### Magnesium-doped crystals: maximum gap near the Fermi level and change in volume per atom

The maximum gap near the Fermi level and change in volume per atom tabulated here were calculated for 10 magnesium-doped crystals. The calculations used PBEsol and were run in GPAW 26.7.0.

| crystal | crystal structure | defect | max. gap near the Fermi level (eV) | change in volume (%) |
|---|---|---|---|---|
| Al2InAsP2 | P3m1 | Mg-doped, cell of 24 atoms | 1.24 | -0.60 |
| Cd2SeS | P3m1 | Mg-doped, cell of 36 atoms | 0.59 | -0.44 |
| LiC | Immm | Mg-doped, cell of 32 atoms | 2.97 | -0.34 |
| NaLi2H3 | P-3m1 | Mg-doped, cell of 54 atoms | 3.44 | -0.02 |
| AlGaIn2Sb4 | I-42m | Mg-doped, cell of 32 atoms | 0.20 | 0.80 |
| AlAs | zinc blende | Mg-doped, cell of 32 atoms | 1.34 | 0.91 |
| Al5Ga2As7 | C2 | Mg-doped, cell of 28 atoms | 1.35 | 1.00 |
| Al6As5P | Pm | Mg-doped, cell of 24 atoms | 1.19 | 1.34 |
| Si5Ge | I-4m2 | Mg-doped, cell of 30 atoms | 0.33 | 1.88 |
| LiH | I4/mmm | Mg-doped, −1% biaxial strain in the (001) plane, cell of 54 atoms | 2.22 | 2.54 |

The maximum gap near the Fermi level and the change in volume per atom do not appear to be related in any consistent way here. In terms of change in volume per atom, Mg-doped LiH (2.54 %) and Mg-doped Al2InAsP2 (-0.60 %) mark the two ends of the range.